This table gives the densities of 12 crystals of two elements. The figures were calculated, using PBE within JDFTx 1.7.0. Unlike the other columns, the mean atomic mass is fixed by the formula and was not computed.

| crystal | structure | mean atomic mass (u) | density (g/cm³) |
|---|---|---|---|
| MgB2 | P6/mmm | 15 | 2.7 |
| CsI | CsCl type | 130 | 4.3 |
| MoS2 | P6_3/mmc | 53 | 4.4 |
| AlFe | CsCl type | 41 | 5.8 |
| TiTe2 | CdI2 type | 101 | 6.0 |
| AlCo | CsCl type | 43 | 6.1 |
| CuO | WC type | 40 | 6.8 |
| FeO | rock salt | 36 | 7.0 |
| CoO | rock salt | 37 | 7.2 |
| CuO | CsCl type | 40 | 7.2 |
| TaC | rock salt | 96 | 14.3 |
| CuAu | CsCl type | 130 | 14.6 |

The mean atomic mass and the density show no obvious connection across these crystals. The density ranges from 2.7 g/cm³ for MgB2 up to 14.6 g/cm³ for CuAu. Volumes calculated with PBE are usually a little larger than measured, so the densities are a little too low.